The table below lists the density of states near the Fermi level and surface energy of 15 films that contain indium, all calculated with r2SCAN in VASP.

```json
[
  {"crystal": "ScIn3C3(11-20)", "crystal structure": "P-6m2", "film": "7.6 Å", "DOS within 0.2 eV of the Fermi level (states/eV per atom)": 0.34, "surface energy (J/m²)": -0.187},
  {"crystal": "GaIn2Te3(100)", "crystal structure": "C2/m", "film": "6.4 Å", "DOS within 0.2 eV of the Fermi level (states/eV per atom)": 0.38, "surface energy (J/m²)": 0.354},
  {"crystal": "LaInO(100)", "crystal structure": "P4/nmm", "film": "10.1 Å", "DOS within 0.2 eV of the Fermi level (states/eV per atom)": 0.21, "surface energy (J/m²)": 0.628},
  {"crystal": "CaIn2(11-20)", "crystal structure": "P6_3/mmc", "film": "4.9 Å", "DOS within 0.2 eV of the Fermi level (states/eV per atom)": 0.64, "surface energy (J/m²)": 0.838},
  {"crystal": "InNi3Bi(11-20)", "crystal structure": "P-6m2", "film": "8.5 Å", "DOS within 0.2 eV of the Fermi level (states/eV per atom)": 0.65, "surface energy (J/m²)": 0.862},
  {"crystal": "InNiAg(11-20)", "crystal structure": "P3m1", "film": "8.9 Å", "DOS within 0.2 eV of the Fermi level (states/eV per atom)": 0.49, "surface energy (J/m²)": 0.913},
  {"crystal": "Li2InNi(110)", "crystal structure": "F-43m", "film": "6.5 Å", "DOS within 0.2 eV of the Fermi level (states/eV per atom)": 0.54, "surface energy (J/m²)": 0.972},
  {"crystal": "Y4InAgHg2(11-20)", "crystal structure": "R-3m", "film": "12.9 Å", "DOS within 0.2 eV of the Fermi level (states/eV per atom)": 0.80, "surface energy (J/m²)": 0.998},
  {"crystal": "InNi(110)", "crystal structure": "CsCl type", "film": "8.8 Å", "DOS within 0.2 eV of the Fermi level (states/eV per atom)": 0.57, "surface energy (J/m²)": 0.999},
  {"crystal": "In2Ir(110)", "crystal structure": "antifluorite", "film": "4.5 Å", "DOS within 0.2 eV of the Fermi level (states/eV per atom)": 0.58, "surface energy (J/m²)": 1.103},
  {"crystal": "Ti2In5(100)", "crystal structure": "P4/mbm", "film": "5.0 Å", "DOS within 0.2 eV of the Fermi level (states/eV per atom)": 1.32, "surface energy (J/m²)": 1.228},
  {"crystal": "InPd2(100)", "crystal structure": "Pnma", "film": "11.3 Å", "DOS within 0.2 eV of the Fermi level (states/eV per atom)": 0.39, "surface energy (J/m²)": 1.258},
  {"crystal": "ThInNi(10-10)", "crystal structure": "P-62m", "film": "12.5 Å", "DOS within 0.2 eV of the Fermi level (states/eV per atom)": 0.68, "surface energy (J/m²)": 1.475},
  {"crystal": "InNi3(0001)", "crystal structure": "P6_3/mmc", "film": "8.3 Å", "DOS within 0.2 eV of the Fermi level (states/eV per atom)": 0.79, "surface energy (J/m²)": 1.592},
  {"crystal": "Nb8In(110)", "crystal structure": "I4/mmm", "film": "20.8 Å", "DOS within 0.2 eV of the Fermi level (states/eV per atom)": 1.05, "surface energy (J/m²)": 2.571}
]
```

If we compare two crystals, the one with the higher density of states near the Fermi level will in most cases also have the higher surface energy. One exception: InNi3Bi(11-20) has a higher density of states near the Fermi level than InPd2(100) (0.65 states/eV per atom against 0.39 states/eV per atom), while its surface energy is lower (0.862 J/m² against 1.258 J/m²). The same kind of exception appears with CaIn2(11-20) and Li2InNi(110). Here CaIn2(11-20) is the one with the higher density of states near the Fermi level, 0.64 states/eV per atom as opposed to 0.54 states/eV per atom, yet the surface energy of CaIn2(11-20), 0.838 J/m², is lower than the 0.972 J/m² found for Li2InNi(110). The density of states near the Fermi level is highest for Ti2In5(100), at 1.32 states/eV per atom, and lowest for LaInO(100), at 0.21 states/eV per atom.